### Crystals that contain zirconium: calculated density and volume per atom

I calculated the density and volume per atom of 11 crystals that contain zirconium with PBE in VASP 6.6.1 and list the results in the table below. The mean atomic mass in the table is not a result of the calculations but follows directly from each formula. Measured volumes are usually slightly smaller than those from PBE, so measured densities are usually slightly higher.

\begin{tabular}{lrrrr}
\hline
crystal & structure & mean atomic mass (u) & density (g/cm³) & volume per atom (Å³) \\
\hline
Ca3Zr2N & P-4m2 & 52.8 & 3.6 & 24.1 \\
Zr2H3 & P4/mmm & 37.1 & 4.1 & 14.9 \\
Sc3ZrF2 & P6/mmm & 44.0 & 4.2 & 17.3 \\
CaZr3N2 & R-3m & 57.0 & 4.6 & 20.6 \\
Zr2B & P4\_2/mmc & 64.4 & 4.7 & 22.9 \\
Zr2TiC3 & P-3m1 & 44.4 & 6.1 & 12.1 \\
Zr7Cl & Im-3m & 84.3 & 6.2 & 22.4 \\
Zr3Si & Cu3Au type & 75.4 & 6.3 & 20.0 \\
ZrTaS4 & F-43m & 66.7 & 6.7 & 16.6 \\
Zr2NbTe4 & C2/m & 112.3 & 7.1 & 26.4 \\
ZrRu4Si & P4/mmm & 87.3 & 8.5 & 17.1 \\
\hline
\end{tabular}

Crystals with a higher density tend to have a higher mean atomic mass as well. Compare Sc3ZrF2 and Ca3Zr2N. The density of Sc3ZrF2 is higher (4.2 g/cm³ against 3.6 g/cm³), but its mean atomic mass is lower (44.0 u against 52.8 u), contrary to the tendency. Although the atoms of Ca3Zr2N are heavier, it is the less dense of the two, because they take up more room: 24.1 Å³ per atom against 17.3 Å³ for Sc3ZrF2. Since density is the mean atomic mass divided by the volume per atom, this larger volume fully accounts for the result. Zr2TiC3 and CaZr3N2 form a further counterexample. Here Zr2TiC3 has the higher density, 6.1 g/cm³ compared with 4.6 g/cm³ for CaZr3N2, whereas its mean atomic mass, 44.4 u, is lower than the 57.0 u found for CaZr3N2. The lower density of CaZr3N2 compared with Zr2TiC3 comes from its larger volume per atom, 20.6 Å³ against 12.1 Å³. Density equals the mean atomic mass over the volume per atom, so the extra room outweighs the heavier atoms of CaZr3N2. Although the density of Zr2TiC3 (6.1 g/cm³) is close to that of Zr7Cl (6.2 g/cm³), their mean atomic masses differ markedly, at 44.4 u and 84.3 u. Of all entries, ZrRu4Si has the highest density (8.5 g/cm³) and Ca3Zr2N the lowest (3.6 g/cm³).